Runs in GPAW with revPBE gave the volume per atom, band gap and density of the 13 crystals of space group Cmmm listed in the table.

```
crystal,volume per atom (Å³),band gap (eV),density (g/cm³)
TiSiO4,9.57,1.1,4.05
TiSi,14.87,0.0,4.24
ZrSiO4,10.69,1.5,4.74
SiGeO4,9.07,2.5,5.03
Sc2AlInN4,11.29,1.0,5.29
Al3InN4,9.80,2.9,5.33
TiSnO4,11.79,1.6,5.41
SiSn3O8,11.48,1.0,6.17
GeSnO4,11.28,0.6,6.26
NbSi,16.04,0.0,6.26
GeSn3O8,11.98,0.6,6.43
Hf3SiO8,11.79,2.7,8.12
VW,15.03,0.0,12.97
```

A larger volume per atom tended to go with a smaller band gap in this table. Hf3SiO8 and TiSiO4 were one exception. Although Hf3SiO8 had the larger volume per atom (11.79 Å³, against 9.57 Å³ for TiSiO4), its band gap of 2.7 eV was larger than the 1.1 eV of TiSiO4. The volume per atom ranged from 9.07 Å³ for SiGeO4 up to 16.04 Å³ for NbSi.